## Defect formation energy, outward shift of the neighbours, maximum shift of a host atom and density of states near the Fermi level of nitrogen vacancies

Listed here are 9 nitrogen vacancies with their defect formation energy, outward shift of the neighbours, maximum shift of a host atom and density of states near the Fermi level. The values come from calculations with PBE, run in the unnamed plane-wave code.

| crystal | crystal structure | defect | defect formation energy (eV) | mean outward shift of neighbours (Å) | max. shift of a host atom (Å) | DOS within 0.4 eV of the Fermi level (states/eV per atom) |
|---|---|---|---|---|---|---|
| W6MoN7 | Cm | N vacancy (site 4 of 7), cell of 41 atoms | -0.43 | -0.03 | 0.101 | 0.469 |
| W2MoN3 | R32 | N vacancy, cell of 23 atoms | -0.17 | -0.02 | 0.059 | 0.460 |
| AlW3Mo2N6 | Cm | N vacancy (next to 1 Al, 1 Mo and 4 W), cell of 35 atoms | 1.84 | -0.02 | 0.052 | 0.344 |
| ZrHf5TiN7 | R3m | N vacancy (site 7 of 7), cell of 41 atoms | 2.62 | 0.08 | 0.134 | 0.340 |
| NbN | NiAs type | N vacancy, cell of 35 atoms | 2.64 | 0.00 | 0.032 | 0.294 |
| Zr5C2N3 | R-3m | N vacancy (site 2 of 2), cell of 39 atoms | 2.93 | 0.06 | 0.064 | 0.268 |
| Zr2Hf4C3N3 | Cm | N vacancy (site 3 of 3), cell of 23 atoms | 2.94 | 0.04 | 0.047 | 0.242 |
| ZrHfN2 | C2/m | N vacancy (next to 2 Hf and 4 Zr), cell of 31 atoms | 2.97 | 0.05 | 0.075 | 0.337 |
| Zr3CN2 | C2/m | N vacancy (site 3 of 3), cell of 23 atoms | 3.19 | 0.06 | 0.066 | 0.307 |

A higher density of states near the Fermi level goes, on the whole, with a lower defect formation energy. Compared with the N vacancy in NbN, the N vacancy in ZrHfN2 has a higher density of states near the Fermi level, 0.337 states/eV per atom against 0.294 states/eV per atom. Even so, its defect formation energy of 2.97 eV is higher than that of the N vacancy in NbN, 2.64 eV. A mean density of states near the Fermi level of 0.424 states/eV per atom holds for the 3 crystals that contain molybdenum. For the remaining crystals it is 0.298 states/eV per atom. In this set the density of states near the Fermi level is highest for the N vacancy in W6MoN7 (0.469 states/eV per atom) and lowest for the N vacancy in Zr2Hf4C3N3 (0.242 states/eV per atom).

For these energies, the defects are taken as neutral and atoms are exchanged with the pure elements.